**Densities of states near the Fermi level of crystals of space group P-6m2**

Below are the calculated densities of states near the Fermi level of 9 crystals of space group P-6m2. The calculations used r2SCAN+D3(BJ) as implemented in VASP. Structural relaxation was carried out in advance with PBE+D3(BJ), and the values were calculated for those structures. The mean atomic mass depends only on the formula of a crystal and is therefore not part of the calculated results.

| crystal | mean atomic mass (u) | DOS within 0.2 eV of the Fermi level (states/eV per atom) |
|---|---|---|
| MgSiN2 | 20.1 | 0.5 |
| HgSiN2 | 64.2 | 0.4 |
| GaAuSeS | 94.4 | 0.3 |
| ZnSiN2 | 30.4 | 0.3 |
| InHgSeS | 106.6 | 0.3 |
| CuSiN2 | 29.9 | 0.2 |
| HgPbSeS | 129.7 | 0.2 |
| In2CdSnO6 | 55.7 | 0.1 |
| GaBSbN | 54.1 | 0.0 |

In this table, density of states near the Fermi level and mean atomic mass show no clear relation to each other. In density of states near the Fermi level, the table spans from GaBSbN, at 0.0 states/eV per atom, up to MgSiN2, at 0.5 states/eV per atom.